# Values of maximum zone-centre phonon frequency without LO shift and mean nearest-neighbour distance in crystals of space group I4/mmm

The table lists the maximum zone-centre phonon frequency without LO shift and mean nearest-neighbour distance of 10 crystals of space group I4/mmm. All values come from calculations with PBE+D3(BJ) in CP2K 2026.2.

| crystal | max. phonon at Γ, no LO shift (cm⁻¹) | mean nearest-neighbour distance (Å) |
|---|---|---|
| Ag2Se | 88.18 | 2.741 |
| In2Se | 97.85 | 3.143 |
| K3BrCl2 | 149.73 | 3.149 |
| In2TeS2 | 278.46 | 2.830 |
| Ga2TeS2 | 279.52 | 2.671 |
| Sb2TeS2 | 298.53 | 2.858 |
| SrAl4 | 376.46 | 2.773 |
| Bi2SeO2 | 438.30 | 2.538 |
| LaB2 | 1090.52 | 1.927 |
| LaC2 | 1672.90 | 1.736 |

The table shows a tendency for the maximum zone-centre phonon frequency without LO shift to be lower when the mean nearest-neighbour distance is larger. Against the trend, the maximum zone-centre phonon frequency without LO shift of Sb2TeS2 is higher than that of Ag2Se, 298.53 cm⁻¹ against 88.18 cm⁻¹, although its mean nearest-neighbour distance is larger, 2.858 Å against 2.741 Å.